**Calculated band gaps of crystals that contain bismuth**

Below are calculated values of band gaps for 11 crystals that contain bismuth. The calculations used LDA in Quantum ESPRESSO. The crystal structures had been relaxed with r2SCAN before these calculations. The mean atomic mass is given for reference. It follows from the formula alone.

| crystal | band gap (eV) | mean atomic mass (u) |
|---|---|---|
| TaPb2BiO6 (R-3) | 1.873 | 90 |
| Ba2TaBiO6 (R-3) | 2.522 | 76 |
| TaSn2BiO6 (R-3) | 1.841 | 72 |
| LiBiTe2 (R-3m) | 1.010 | 118 |
| TiBiO3 (cubic perovskite) | 0.000 | 61 |
| BiFeO3 (cubic perovskite) | 0.000 | 63 |
| Ga4BiAs3 (P-43m) | 0.000 | 89 |
| CsMnBi (P4/nmm) | 0.480 | 132 |
| CsBiF4 (R-3m) | 4.557 | 70 |
| RbBiF4 (R-3m) | 4.598 | 62 |
| RbMnBi (P4/nmm) | 0.367 | 116 |

No clear link between band gap and mean atomic mass appears here.